## Calculated band gap and mean nearest-neighbour distance for films that contain zinc

For this comparison I took 8 films that contain zinc and calculated their band gap and mean nearest-neighbour distance with PBE, using Quantum ESPRESSO.

```json
[
  {"crystal": "ZnWO4(010)", "crystal structure": "P2/c", "film": "5.8 Å", "band gap (eV)": 3.420, "mean nearest-neighbour distance (Å)": 1.86},
  {"crystal": "ZnO(110)", "crystal structure": "zinc blende", "film": "4.9 Å", "band gap (eV)": 1.524, "mean nearest-neighbour distance (Å)": 1.91},
  {"crystal": "ZnCd(11-20)", "crystal structure": "WC type", "film": "8.7 Å", "band gap (eV)": 0.000, "mean nearest-neighbour distance (Å)": 2.74},
  {"crystal": "Mg2ZnCdO4(11-20)", "crystal structure": "R3m", "film": "6.2 Å", "band gap (eV)": 1.187, "mean nearest-neighbour distance (Å)": 2.00},
  {"crystal": "Zn3CuAg(11-20)", "crystal structure": "P3m1", "film": "6.4 Å", "band gap (eV)": 0.000, "mean nearest-neighbour distance (Å)": 2.54},
  {"crystal": "ZnSnO3(100)", "crystal structure": "C2/m", "film": "18.9 Å", "band gap (eV)": 0.584, "mean nearest-neighbour distance (Å)": 1.98},
  {"crystal": "MnZn3(111)", "crystal structure": "Cu3Au type", "film": "6.6 Å", "band gap (eV)": 0.000, "mean nearest-neighbour distance (Å)": 2.68},
  {"crystal": "MgZnF4(100)", "crystal structure": "Cmmm", "film": "10.1 Å", "band gap (eV)": 4.136, "mean nearest-neighbour distance (Å)": 2.00}
]
```

The mean nearest-neighbour distance barely separates ZnSnO3(100) (1.98 Å) from MgZnF4(100) (2.00 Å). The band gap does, at 0.584 eV against 4.136 eV. I see a general tendency for the band gap to be smaller when the mean nearest-neighbour distance is larger. It is a tendency, not a law. The rule does not hold for MgZnF4(100) compared with ZnO(110). Its mean nearest-neighbour distance is larger (2.00 Å versus 1.91 Å), but its band gap is larger (4.136 eV versus 1.524 eV).